This table lists the change in volume per atom and distance to the site's neighbours of 8 sulfur-doped crystals. All values were calculated with PBE in the unnamed plane-wave code.

<table>
<tr><th>crystal</th><th>crystal structure</th><th>defect</th><th>change in volume (%)</th><th>mean distance to neighbours (Å)</th></tr>
<tr><td>WN</td><td>wurtzite</td><td>S-doped, cell of 36 atoms</td><td>2.682</td><td>2.48</td></tr>
<tr><td>MgZn2O3</td><td>Pmm2</td><td>S-doped, cell of 48 atoms</td><td>2.362</td><td>2.31</td></tr>
<tr><td>Na4Li2MnCl8</td><td>I4/mmm</td><td>S-doped, cell of 30 atoms</td><td>0.948</td><td>2.65</td></tr>
<tr><td>Ga2SbAs</td><td>R3m</td><td>S-doped, cell of 28 atoms</td><td>0.636</td><td>2.57</td></tr>
<tr><td>Ga7Sb3As4</td><td>R3</td><td>S-doped, cell of 28 atoms</td><td>0.292</td><td>2.53</td></tr>
<tr><td>OsAsP</td><td>Pmn2_1</td><td>S-doped, cell of 24 atoms</td><td>-0.463</td><td>2.43</td></tr>
<tr><td>Al7As5P2</td><td>R3m</td><td>S-doped, cell of 42 atoms</td><td>-0.549</td><td>2.46</td></tr>
<tr><td>GaSb</td><td>zinc blende</td><td>S-doped, cell of 32 atoms</td><td>-0.986</td><td>2.56</td></tr>
</table>

Within this set, there is no clear link between change in volume per atom and distance to the site's neighbours. The mean change in volume per atom is -0.021 % among the 4 crystals that contain arsenic and 1.252 % among the others. S-doped WN has the largest change in volume per atom in the table, at 2.682 %. The smallest change in volume per atom belongs to S-doped GaSb, at -0.986 %.